Listed below are the maximum gap near the Fermi level and maximum shift of a host atom of 10 aluminium vacancies. All values were obtained from PBEsol calculations in the unnamed plane-wave code.

```
crystal    crystal structure                                                                 defect  max. gap near the Fermi level (eV)  max. shift of a host atom (Å)
AlN              zinc blende                                           Al vacancy, cell of 53 atoms                               2.086                          0.215
AlGa2N3                 Imm2                                           Al vacancy, cell of 29 atoms                               1.625                          0.240
AlSb             zinc blende                                           Al vacancy, cell of 53 atoms                               0.972                          0.278
ScAlN2                  Pmmm  Al vacancy, +1.6% biaxial strain in the (100) plane, cell of 63 atoms                               0.654                          0.281
Ga3AlAs4                  Cm    Al vacancy, +1% biaxial strain in the (001) plane, cell of 31 atoms                               0.436                          0.295
Sc2AlInO6                 R3                                           Al vacancy, cell of 39 atoms                               3.676                          0.299
Al2AsP                    Cm                             Al vacancy (site 1 of 6), cell of 47 atoms                               1.075                          0.403
Al7AsP6                   Cm                             Al vacancy (site 4 of 7), cell of 41 atoms                               1.082                          0.441
Al3SbAsP                  Cm              Al vacancy (next to 1 As, 1 P and 2 Sb), cell of 53 atoms                               0.204                          0.482
Mg3Al2N4                C2/c                                           Al vacancy, cell of 35 atoms                               2.619                          1.856
```

Within this table, the maximum shift of a host atom cannot be inferred from the maximum gap near the Fermi level. The two show no clear trend. Among the listed crystals, the maximum shift of a host atom is largest for the Al vacancy in Mg3Al2N4 (1.856 Å) and smallest for the Al vacancy in AlN (0.215 Å).